### Crystals that contain palladium compared by longitudinal speed of sound, mean nearest-neighbour distance and maximum zone-centre phonon frequency without LO shift

We ran MACE-MPA-0 calculations in MACE for 15 crystals that contain palladium, and the table gives their longitudinal speed of sound, mean nearest-neighbour distance and maximum zone-centre phonon frequency without LO shift.

```
crystal              longitudinal speed of sound (km/s)  mean nearest-neighbour distance (Å)  max. phonon at Γ, no LO shift (cm⁻¹)
In3Ag2Au3Pd4 (Imm2)                               3.466                               2.8641                                   151
Fe2PdPt (C2/m)                                    4.812                               2.6768                                   217
La2Al4Ag3Pd3 (Amm2)                               4.342                               2.7408                                   323
Ni5Pd2 (Immm)                                     5.480                               2.5069                                   235
NaGa6Pd (P4/mmm)                                  3.525                               2.6607                                   208
Co5PdSi5Ge (Pmm2)                                 5.702                               2.3337                                   353
Co2PdB (Pnma)                                     5.708                               2.0877                                   533
SrGa2Pd2 (I4/mmm)                                 3.513                               2.7191                                   172
MnNiPdPt (P2/m)                                   4.700                               2.6781                                   236
FeCo2Pd (P2_1/m)                                  4.877                               2.5050                                   222
FeCoPdPt (Pmmm)                                   5.064                               2.6785                                   200
MnCoNiPd (Pmm2)                                   5.403                               2.5169                                   216
Co2PdRuSi8 (P2/m)                                 6.333                               2.3313                                   362
Co3Pd3PtW (P-4m2)                                 4.882                               2.6105                                   211
Co2Ni6Pd3Pt (Pmm2)                                5.301                               2.5497                                   243
```

In most pairs, the crystal with the larger mean nearest-neighbour distance has the lower longitudinal speed of sound. The tendency does not hold for FeCoPdPt and NaGa6Pd. The mean nearest-neighbour distance of FeCoPdPt is larger, at 2.6785 Å against 2.6607 Å, but its longitudinal speed of sound is higher: 5.064 km/s against 3.525 km/s. A close match in mean nearest-neighbour distance does not mean a close longitudinal speed of sound: NaGa6Pd (2.6607 Å, 3.525 km/s) and FeCoPdPt (2.6785 Å, 5.064 km/s) show this. Calculations like these leave open whether every crystal can be made, and a few of them exist only on paper.